Here are calculated minimum direct gaps for 9 crystals of space group Pm that contain nitrogen. The calculations were done with PBE in SIESTA 5.4.2. All structures come from an earlier relaxation with PBEsol. The mean atomic mass column comes from the chemical formula alone.

| crystal | mean atomic mass (u) | minimum direct gap (eV) |
|---|---|---|
| ZrSi5N8 | 25 | 2.73 |
| TiSiGeN4 | 29 | 2.31 |
| Al3InN4 | 31 | 2.26 |
| ZrSiGeN4 | 35 | 2.08 |
| SiGeSnN4 | 39 | 1.63 |
| Y3Sc2InN6 | 46 | 0.55 |
| HfSiGeN4 | 48 | 2.21 |
| Ge3Sn3N8 | 49 | 0.84 |
| Lu4AlGaIn4N10 | 70 | 1.40 |

- The largest minimum direct gap in the table belongs to ZrSi5N8 (2.73 eV), the smallest to Y3Sc2InN6 (0.55 eV).
- Sorting by mean atomic mass puts the crystals roughly, but not exactly, in order of falling minimum direct gap.
- One case against the trend: for HfSiGeN4 the mean atomic mass is 48 u and the minimum direct gap is 2.21 eV, for SiGeSnN4 the mean atomic mass is 39 u and the minimum direct gap is 1.63 eV. The higher mean atomic mass here comes with the larger minimum direct gap.
- A further case is Lu4AlGaIn4N10 compared with Y3Sc2InN6. Its mean atomic mass is higher (70 u versus 46 u), and still the minimum direct gap comes out larger for Lu4AlGaIn4N10, at 1.40 eV against 0.55 eV for Y3Sc2InN6.
- TiSiGeN4 2.31 eV, ZrSiGeN4 2.08 eV, HfSiGeN4 2.21 eV: here the minimum direct gap shows no steady trend down the group.